Using VASP and HSE06, the band gaps were calculated for 12 crystals that contain niobium, as listed in the table below. The structures used here come from an earlier relaxation with PBEsol. Unlike the other columns, the mean atomic mass is not computed but simply read off from the formula.

| crystal | structure | band gap (eV) | mean atomic mass (u) |
|---|---|---|---|
| TaNbAs2 | Imm2 | 0.000 | 105.9 |
| GdNbS4 | C2/c | 0.721 | 63.1 |
| Nb2S5 | Pmmn | 1.291 | 49.4 |
| NaNbO3 | P4/mbm | 2.925 | 32.8 |
| Na2TaNbO6 | P4/m | 3.269 | 41.6 |
| Sc2TaNbO8 | Immm | 3.792 | 41.0 |
| TaNbAl2O8 | Imm2 | 3.833 | 38.0 |
| Ba2NbAlO6 | Fm-3m | 4.495 | 49.1 |
| NbPO5 | P4/nmm | 4.895 | 29.1 |
| Sr2NbGaO6 | Fm-3m | 4.910 | 43.4 |
| K2Li8NbSbO10 | P1 | 5.377 | 23.1 |
| NbAlF8 | Amm2 | 6.358 | 27.2 |

A higher mean atomic mass tends to come with a smaller band gap in this table. Ba2NbAlO6 does not fit this tendency. Its mean atomic mass is higher than that of NaNbO3 (49.1 u against 32.8 u), yet its band gap is larger (4.495 eV against 2.925 eV).